Calculated transverse speed of sound and shear modulus for crystals that contain zinc

Calculations with PET-OMAD-S in UPET gave the transverse speed of sound and shear modulus of the 10 crystals that contain zinc listed here. The mean atomic mass was not a calculated result. It followed directly from the chemical formula.

```
crystal	mean atomic mass (u)	transverse speed of sound (km/s)	shear modulus (GPa)
ZnCd2Se3 (P3m1)	87.85	1.806	18.17
Zn3CdTeS3 (P3m1)	66.54	2.230	24.23
Li2Zn2AsP (P-4m2)	41.76	3.301	47.07
ZnCd4Se4S (Cm)	86.30	1.783	17.44
MgZnW2N4 (Imm2)	64.17	3.706	150.49
ZnWSe4 (Cc)	94.18	1.475	15.29
Ba3ZnCd2 (P-3m1)	117.03	1.551	13.51
Zn4Cd6TeSe3S6 (P1)	74.64	2.007	20.73
Mg3ZnGe2O8 (R-3m)	29.40	4.384	92.37
ZnCuS2 (P-4m2)	48.26	1.984	17.51
```

MgZnW2N4 showed the highest shear modulus in the table (150.49 GPa), while the lowest shear modulus, 13.51 GPa, was found for Ba3ZnCd2. Crystals with a higher transverse speed of sound tended to have a higher shear modulus as well. Not every crystal followed this tendency. Ba3ZnCd2, with a transverse speed of sound of 1.551 km/s, had a higher transverse speed of sound than ZnWSe4 (1.475 km/s), yet its shear modulus of 13.51 GPa was lower than the 15.29 GPa of ZnWSe4.